Quantum ESPRESSO was used with WC to calculate the ionisation energy, electron affinity and band gap of 6 films that contain phosphorus. The table gives the results. The crystal structures were relaxed beforehand with r2SCAN.

```
crystal         crystal structure    film  ionisation energy (eV)  electron affinity (eV)  band gap (eV)
OsP2(010)                    Pnnm  14.7 Å                     5.4                    4.91           0.51
CdSnP2(110)                 I-42d   8.3 Å                     5.3                    4.35           0.90
CdGeP2(110)                 I-42d   8.1 Å                     5.4                    4.44           0.91
AlInSbP(11-20)               P3m1   8.5 Å                     5.2                    3.90           1.27
Li4PH(001)                 I4_1/a   6.0 Å                     3.4                    1.83           1.55
BiPO4(001)                   Cmcm  10.8 Å                     7.2                    3.36           3.85
```

BiPO4(001) has the largest band gap in the table, at 3.85 eV. OsP2(010) has the smallest, at 0.51 eV. Crystals with a larger band gap mostly have a smaller electron affinity. Check CdGeP2(110) and CdSnP2(110) for yourself. CdGeP2(110) has the larger band gap (0.91 eV, against 0.90 eV for CdSnP2(110)), yet its electron affinity (4.44 eV) is larger than that of CdSnP2(110) (4.35 eV).